Here are 12 crystals that contain niobium. The Young's modulus and Debye temperature in each row come from MACE-MPA-0 calculations run in MACE 0.3.16.

<table>
<tr><th>crystal</th><th>structure</th><th>Young's modulus (GPa)</th><th>elastic Debye temperature (K)</th></tr>
<tr><td>Hf2NbNiSi4</td><td>Pm</td><td>178.7</td><td>381.33</td></tr>
<tr><td>Na2TaNbO6</td><td>R-3</td><td>139.7</td><td>442.79</td></tr>
<tr><td>KLiNb2O6</td><td>R3</td><td>71.9</td><td>375.94</td></tr>
<tr><td>NbVSi2</td><td>Pmmm</td><td>187.5</td><td>480.70</td></tr>
<tr><td>TiTaNbC3</td><td>Imm2</td><td>515.6</td><td>713.78</td></tr>
<tr><td>ZrHfNbGeO8</td><td>P222</td><td>227.1</td><td>520.27</td></tr>
<tr><td>NbO2</td><td>fluorite</td><td>171.9</td><td>472.26</td></tr>
<tr><td>NbCo2Mo</td><td>Cmmm</td><td>211.2</td><td>405.84</td></tr>
<tr><td>NbMoN2</td><td>Imm2</td><td>409.4</td><td>646.79</td></tr>
<tr><td>Nb2Al5Ga</td><td>C222</td><td>272.7</td><td>611.18</td></tr>
<tr><td>Ta2Nb3C5</td><td>Immm</td><td>497.3</td><td>644.69</td></tr>
<tr><td>Sr2HfNbO6</td><td>P4/mmm</td><td>211.4</td><td>493.26</td></tr>
</table>

The Young's modulus ranges from 71.9 GPa for KLiNb2O6 up to 515.6 GPa for TiTaNbC3. Crystals with a higher Debye temperature mostly have a higher Young's modulus too. Hf2NbNiSi4 and Na2TaNbO6 are one counterexample. The Debye temperature of Na2TaNbO6 (442.79 K) is higher than that of Hf2NbNiSi4 (381.33 K), but the Young's modulus of Na2TaNbO6 (139.7 GPa) is lower than that of Hf2NbNiSi4 (178.7 GPa).